## Table of formation energy, volume per atom and minimum optical phonon frequency for crystals of space group I-4m2

Listed are 17 crystals of space group I-4m2 with their formation energy, volume per atom and minimum optical phonon frequency, as calculated by PBE in VASP.

| crystal | formation energy (eV/atom) | volume per atom (Å³) | min. optical phonon at Γ (cm⁻¹) |
|---|---|---|---|
| ZrHfS4 | -1.456 | 24.084 | 37 |
| Al5AsP4 | -0.598 | 21.368 | 87 |
| In2TlP3 | -0.082 | 27.146 | 47 |
| LaTaSi2O8 | -2.848 | 12.076 | 101 |
| ZnHg4Te5 | -0.212 | 35.327 | 19 |
| Al3As2P | -0.528 | 22.603 | 92 |
| Mg5Se3S2 | -1.313 | 25.288 | 57 |
| HfTiO4 | -3.299 | 12.934 | -140 |
| HfNbSi2O8 | -2.846 | 10.904 | 147 |
| Hg5Se3S2 | -0.167 | 29.267 | 19 |
| AlGa2As3 | -0.393 | 23.682 | 73 |
| SnBi | 0.055 | 31.613 | 39 |
| Cd5Te2S3 | -0.535 | 29.833 | 25 |
| In3As2P | -0.232 | 28.546 | 50 |
| Ga3As2P | -0.363 | 22.727 | 72 |
| RbZn2AsS | -0.503 | 27.797 | 28 |
| PdPtSi | -0.685 | 15.701 | 165 |

The highest minimum optical phonon frequency in the table is found for PdPtSi (165 cm⁻¹), the lowest for HfTiO4 (-140 cm⁻¹). Crystals with a larger volume per atom tend to have a lower minimum optical phonon frequency, though not without exceptions.

The tendency does not hold for In3As2P compared with HfTiO4. With volume per atom values of 28.546 Å³ and 12.934 Å³, their minimum optical phonon frequencies are 50 cm⁻¹ and -140 cm⁻¹, so the minimum optical phonon frequency of In3As2P is higher. If the table is divided, the 3 crystals that contain silicon give a mean minimum optical phonon frequency of 138 cm⁻¹, and the others give 36 cm⁻¹. Each step down the group lowers the minimum optical phonon frequency, as the series Al3As2P 92 cm⁻¹, Ga3As2P 72 cm⁻¹, In3As2P 50 cm⁻¹ shows. It is known that PBE usually gives slightly too large volumes and, as a result, slightly too low densities. The phonon frequencies are tabulated with imaginary values shown as negative. Any such value implies that the structure, in this form, is not stable.